### Point defects in crystals that contain oxygen: maximum atomic spin moment and gap between filled and empty levels

The following table collects the calculated maximum atomic spin moment and gap between filled and empty levels of 10 point defects in crystals that contain oxygen. The calculations were carried out in GPAW 26.7.0 at the HSE06@PBE level. Structural relaxation preceded the calculations and was carried out with PBEsol.

```
crystal    crystal structure                                                               defect  max. spin moment of an atom (μB)  gap between filled and empty levels (eV)
MgZn2CdO4                 Pm                                            N-doped, cell of 32 atoms                             0.208                                       1.6
ZrO2                    Ccce  Zr vacancy, +2% biaxial strain in the (110) plane, cell of 23 atoms                             0.372                                       1.4
CO2                     Ima2                                                              6.25% P                             0.355                                       2.6
SnC3O8                    C2                                           Al-doped, cell of 24 atoms                             0.241                                       1.3
YTaO4                   P2/c                                                              6.25% P                             0.206                                       1.6
LaLuTa2O8                 C2                    La-on-Ta antisite (site 1 of 2), cell of 24 atoms                             0.291                                       1.9
NaHO                  P2_1/m                    12.5% F, +0.75% biaxial strain in the (010) plane                             0.172                                       2.7
MgTa2O6               Pmn2_1                                            N-doped, cell of 36 atoms                             0.256                                       2.0
SiO2                      P1                                            P-doped, cell of 24 atoms                             0.315                                       2.8
Ba2MgB2O6               R-3m                                                             12.5% Si                             0.199                                       2.3
```

The maximum atomic spin moment ranges from 0.172 μB for NaHO with 12.5% F to 0.372 μB for the Zr vacancy in ZrO2. Within this table, the gap between filled and empty levels and the maximum atomic spin moment show no clear relation.